**Crystals of three elements: mean nearest-neighbour distance and minimum direct gap**

Here we list mean nearest-neighbour distance and minimum direct gap for 11 crystals of three elements. The calculations used rSCAN and were run in VASP. Unlike the other values, the mean atomic mass does not come from the calculations. It is fixed by the formula.

```
crystal   structure  mean nearest-neighbour distance (Å)  minimum direct gap (eV)  mean atomic mass (u)
BaLiBi        P-6m2                                 3.14                    0.706                 117.8
LiInTe2       I-42d                                 2.78                    1.866                  94.2
InAlSb2        P3m1                                 2.72                    0.797                  96.3
AlGa2As3      I-4m2                                 2.46                    1.321                  65.2
Ga5AsP4       I-4m2                                 2.37                    1.741                  54.7
YSc2N3        P-3m1                                 2.30                    1.111                  36.8
Sc2SeO2      I4/mmm                                 2.28                    2.450                  40.2
ScAlN2         R-3m                                 2.11                    2.997                  25.0
MgZnO2         R-3m                                 2.10                    3.733                  30.4
ZrSiC2          R3m                                 1.97                    1.291                  35.8
Al4CdO7        C2/c                                 1.79                    3.777                  27.7
```

Among these crystals, the mean nearest-neighbour distance of BaLiBi is largest, at 3.14 Å. The mean nearest-neighbour distance of Al4CdO7 is smallest, at 1.79 Å. As a rule of thumb, a larger mean nearest-neighbour distance comes with a higher mean atomic mass in this table. Some crystals do not follow it. ScAlN2 is an exception. Its mean nearest-neighbour distance is larger than that of ZrSiC2 (2.11 Å against 1.97 Å). Yet its mean atomic mass is lower: 25.0 u against 35.8 u.